Calculated density of states near the Fermi level and Fermi velocity of crystals of two elements

For 13 crystals of two elements, the table gives the density of states near the Fermi level and Fermi velocity as obtained from LDA calculations carried out with VASP. These calculations start from structures relaxed with r2SCAN, not with the method used for the properties themselves. Unlike the other columns, the mean atomic mass needs no calculation. It is fixed by the formula alone.

| crystal | structure | DOS within 0.2 eV of the Fermi level (states/eV per atom) | mean Fermi velocity (×10⁵ m/s) | mean atomic mass (u) |
|---|---|---|---|---|
| LiAu3 | I4/mmm | 0.23 | 10.961 | 149 |
| CuAg | P4/nmm | 0.28 | 10.765 | 86 |
| YS | rock salt | 0.46 | 8.716 | 60 |
| Cu2Pt | I4/mmm | 0.37 | 7.978 | 107 |
| NiSi2 | fluorite | 0.30 | 6.778 | 38 |
| MoB2 | P6/mmm | 0.49 | 6.452 | 39 |
| NbRh | P4/mmm | 0.83 | 6.085 | 98 |
| Ta2F | Fmmm | 0.60 | 5.060 | 127 |
| MnPt | P4/mmm | 0.62 | 4.611 | 125 |
| Ta2Br | C2/m | 0.78 | 3.700 | 147 |
| PdPt2 | I4/mmm | 1.94 | 3.338 | 166 |
| Cr2In | I4/mmm | 0.93 | 2.820 | 73 |
| NbO2 | fluorite | 1.17 | 1.889 | 42 |

The highest density of states near the Fermi level in the table belongs to PdPt2 (1.94 states/eV per atom), the lowest to LiAu3 (0.23 states/eV per atom). If the crystals are compared in pairs, the one with the higher Fermi velocity mostly has the lower density of states near the Fermi level. The trend does not hold for YS and NiSi2. With 8.716 ×10⁵ m/s, YS has the higher Fermi velocity (against 6.778 ×10⁵ m/s for NiSi2), but its density of states near the Fermi level is higher: 0.46 states/eV per atom against 0.30 states/eV per atom. A further exception is found for NbRh and MnPt. The Fermi velocity of NbRh is higher (6.085 ×10⁵ m/s against 4.611 ×10⁵ m/s), yet its density of states near the Fermi level is higher (0.83 states/eV per atom against 0.62 states/eV per atom).